SIESTA 5.4.2 calculations with PBEsol gave the defect formation energy and maximum gap near the Fermi level of the 17 point defects in crystals that contain oxygen in the table.

```
crystal    crystal structure                                               defect  defect formation energy (eV)  max. gap near the Fermi level (eV)
Zr2SiGeO8                I-4           Zr vacancy (site 2 of 2), cell of 23 atoms                         17.11                                 3.1
MgZnGe2O6                 R3                    Mg interstitial, cell of 41 atoms                          1.84                                 2.5
HfO2                  P2_1/c            O vacancy (4-fold site), cell of 23 atoms                          1.07                                 2.2
TaNbO5                  C2/m                  Nb-on-Ta antisite, cell of 28 atoms                          0.76                                 1.6
Ba2LaTaO6               C2/m            O vacancy (4-fold site), cell of 29 atoms                          6.69                                 3.0
SiGeSn2O8               P2/m                  Si-on-Ge antisite, cell of 48 atoms                         -3.09                                 1.2
HfZn4SiO8                I-4                    Si interstitial, cell of 29 atoms                          2.38                                 1.5
Mg2ZnO3                   Cc            O vacancy (site 2 of 3), cell of 35 atoms                          5.52                                 1.9
MgZnAl4O8              F-43m  O vacancy (next to 3 Al and 1 Zn), cell of 27 atoms                          5.98                                 2.6
ZnGa2O4               spinel                  Ga-on-Zn antisite, cell of 28 atoms                          1.11                                 2.2
AlBiO3                   R3c                         Al vacancy, cell of 39 atoms                         11.36                                 2.6
LaYAl2O6                 R32                         Al vacancy, cell of 39 atoms                         12.34                                 4.4
Mg2SiO4                 Pbam            O vacancy (3-fold site), cell of 27 atoms                          6.70                                 2.2
ZrSiO4              I4_1/amd                         Zr vacancy, cell of 35 atoms                         18.36                                 3.8
SnO2                P4_2/mnm                     O interstitial, cell of 25 atoms                          4.63                                 0.7
Zn3CdO4                 P3m1            O vacancy (site 4 of 4), cell of 31 atoms                          4.33                                 0.3
ZrHfSi2O8              I-4m2            O vacancy (site 2 of 2), cell of 35 atoms                          5.82                                 2.5
```

The largest maximum gap near the Fermi level belongs to the Al vacancy in LaYAl2O6, at 4.4 eV, and the smallest maximum gap near the Fermi level to the O vacancy in Zn3CdO4, at 0.3 eV. A higher defect formation energy generally goes with a larger maximum gap near the Fermi level here, though not in every case. Not every pair fits. Although the defect formation energy of the O interstitial in SnO2 is higher than that of the O vacancy in HfO2 (4.63 eV, 1.07 eV), its maximum gap near the Fermi level, 0.7 eV, is smaller than the 2.2 eV of the O vacancy in HfO2. Mean maximum gap near the Fermi level: 3.2 eV for the 3 crystals that contain aluminium, 2.0 eV for the remaining ones.